The 6 point defects in crystals that contain silicon in the table below were treated with r2SCAN in VASP, and their calculated change in volume per atom and distance to the site's neighbours are listed.

```json
[
  {"crystal": "SiC", "crystal structure": "R3m", "defect": "12.5% Cu", "change in volume (%)": 1.089, "mean distance to neighbours (Å)": 1.98},
  {"crystal": "Si6GeSn4C", "crystal structure": "Pm", "defect": "8.33% Al", "change in volume (%)": 0.942, "mean distance to neighbours (Å)": 2.45},
  {"crystal": "Co3IrSi4", "crystal structure": "R3", "defect": "Pt-doped, cell of 32 atoms", "change in volume (%)": 0.295, "mean distance to neighbours (Å)": 2.61},
  {"crystal": "WSiC2", "crystal structure": "P3m1", "defect": "V-doped, cell of 32 atoms", "change in volume (%)": -0.634, "mean distance to neighbours (Å)": 1.96},
  {"crystal": "Si5Sn3", "crystal structure": "Pm", "defect": "5% B", "change in volume (%)": -2.766, "mean distance to neighbours (Å)": 2.24},
  {"crystal": "Si2Sn", "crystal structure": "Cm", "defect": "12.5% C", "change in volume (%)": -6.761, "mean distance to neighbours (Å)": 2.13}
]
```

At 1.089 %, the change in volume per atom of SiC with 12.5% Cu is the largest in the set. The smallest value, -6.761 %, belongs to Si2Sn with 12.5% C. The data show no consistent trend linking the distance to the site's neighbours to the change in volume per atom. Averaged over the 3 crystals that contain carbon, the change in volume per atom is 0.466 %. For the other crystals the mean is -3.077 %.